I calculated the defect formation energy and maximum shift of a host atom of 12 point defects in crystals that contain cadmium with MACE-MPA-0 in MACE and list the results in the table below.

| crystal | crystal structure | defect | defect formation energy (eV) | max. shift of a host atom (Å) |
|---|---|---|---|---|
| Mg5CdO6 | C2/m | Mg vacancy (site 2 of 3), cell of 23 atoms | 6.45 | 0.166 |
| AlInCdO4 | R3m | O vacancy (site 2 of 4), cell of 27 atoms | 4.37 | 0.331 |
| MgZn4CdO6 | P3m1 | Zn vacancy (site 3 of 4), cell of 35 atoms | 4.29 | 0.437 |
| CdCu2SnO4 | P312 | O vacancy (3-fold site), cell of 23 atoms | 3.75 | 0.624 |
| BaCd2P2 | P-3m1 | Ba vacancy, cell of 29 atoms | 3.39 | 0.134 |
| ZnCdHgS3 | P3m1 | Zn vacancy, cell of 23 atoms | 3.07 | 0.205 |
| Cd5SeS4 | R3m | Cd vacancy (site 5 of 5), cell of 29 atoms | 2.64 | 0.279 |
| Cd2SeS | P3m1 | Cd vacancy (next to 4 S), cell of 31 atoms | 2.59 | 0.175 |
| Mg3Cd3Se2S4 | Cm | S vacancy (site 4 of 4), cell of 35 atoms | 2.38 | 1.312 |
| CdO | Imm2 | Cd vacancy, −1% biaxial strain in the (110) plane, cell of 31 atoms | 1.97 | 0.230 |
| Cd5Te2SeS2 | R3m | Li interstitial, cell of 31 atoms | -0.70 | 0.205 |
| Zn11Cd | Pmm2 | O interstitial, cell of 25 atoms | -2.11 | 1.331 |

At the upper end of the maximum shift of a host atom values lies the O interstitial in Zn11Cd with 1.331 Å. At the lower end lies the Ba vacancy in BaCd2P2 with 0.134 Å. Within this table, the defect formation energy and the maximum shift of a host atom appear to be unrelated. The defects are treated as neutral, and each energy assumes that atoms are exchanged with the pure elements.